Calculations with PBEsol, carried out in VASP, provide the density and mean nearest-neighbour distance of the 7 crystals of space group Imm2 listed below. The mean atomic mass is included for reference. It is determined by the formula, not by the calculations.

| crystal | mean atomic mass (u) | density (g/cm³) | mean nearest-neighbour distance (Å) |
|---|---|---|---|
| TiNb2CN2 | 45.62 | 7.35 | 2.145 |
| BaTi2PbO6 | 53.63 | 7.06 | 2.026 |
| VMoSn2O8 | 42.69 | 6.23 | 1.988 |
| Sc2GeTe3Se | 89.19 | 5.56 | 2.764 |
| SrEuSi2Ge2 | 73.50 | 5.50 | 2.625 |
| Al4GaSb3P2 | 60.49 | 3.96 | 2.509 |
| K4HfCO6 | 36.91 | 3.52 | 1.943 |

At 2.764 Å, the mean nearest-neighbour distance of Sc2GeTe3Se is the largest in this set. That of K4HfCO6, at 1.943 Å, is the smallest. As a rule, though not without exceptions, the crystals with the higher mean atomic mass are also those with the larger mean nearest-neighbour distance. This does not hold for BaTi2PbO6 and TiNb2CN2. The mean atomic mass is 53.63 u for BaTi2PbO6 and 45.62 u for TiNb2CN2, whereas the mean nearest-neighbour distance is 2.026 Å for BaTi2PbO6 and 2.145 Å for TiNb2CN2, so that the mean nearest-neighbour distance of BaTi2PbO6 is smaller.